## Minimum direct gaps of crystals of space group R-3m that contain nitrogen

We report here the minimum direct gaps of 7 crystals of space group R-3m that contain nitrogen, as calculated at the r2SCAN level in the unnamed code. Prior to these calculations, all structures were relaxed with PBEsol. The mean atomic mass is not a calculated quantity but follows directly from the chemical formula.

```
crystal    mean atomic mass (u)  minimum direct gap (eV)
Ga4InN5                    46.4                    1.515
Ca2NCl                     32.4                    2.669
ScGaIn2N4                  50.0                    1.788
MgGeN2                     31.2                    3.469
Sc3InN4                    38.2                    2.057
MgSiN2                     20.1                    5.967
ScInN2                     46.9                    3.103
```

Broadly speaking, the minimum direct gap and the mean atomic mass move in opposite directions: where the former is larger, the latter is usually lower. The comparison of ScInN2 with Sc3InN4 runs counter to this trend. Although ScInN2 has the larger minimum direct gap of the two (3.103 eV against 2.057 eV), its mean atomic mass is higher (46.9 u against 38.2 u). Values of the minimum direct gap range from 1.515 eV for Ga4InN5 to 5.967 eV for MgSiN2.